Below are 12 films that contain zinc with their band gap and ionisation energy. All values were calculated with PBEsol using VASP 6.6.1.

```
crystal            crystal structure                     film  band gap (eV)  ionisation energy (eV)
MnZnS2(11-20)                   P3m1                    7.7 Å            0.5                    5.01
La2Zn2SbAsO2(100)                  –   8 Å, As at the surface            0.7                    2.91
NaZnP(100)                    P4/nmm                   12.0 Å            0.8                    3.71
MgZn2Hg2Te5(100)               I-4m2                    8.9 Å            1.0                    5.06
MgZnCdO3(010)                     Cm                    8.3 Å            1.3                    5.66
Zn5Te3S2(11-20)                  R3m                    6.1 Å            1.7                    5.48
Mg4ZnO5(001)                    Immm                   22.4 Å            1.9                    4.64
MgZnSe2(11-20)                     –  10 Å, Se at the surface            2.3                    5.96
ZnSiO3(11-20)                    R3m                    7.8 Å            2.7                    7.08
Mg2ZnCdS4(11-20)                R-3m                    3.7 Å            2.7                    6.36
MgZn2S3(11-20)                   R3m                    5.8 Å            2.9                    6.17
MgZn3SeS3(010)                    Cm                    3.9 Å            3.1                    6.32
```

The ionisation energy and the band gap mostly move together, so a higher ionisation energy usually means a larger band gap. MnZnS2(11-20) doesn't follow this tendency: its ionisation energy is higher than that of NaZnP(100) (5.01 eV against 3.71 eV), yet its band gap is smaller (0.5 eV against 0.8 eV). The ionisation energy ranges from 2.91 eV for La2Zn2SbAsO2(100) up to 7.08 eV for ZnSiO3(11-20).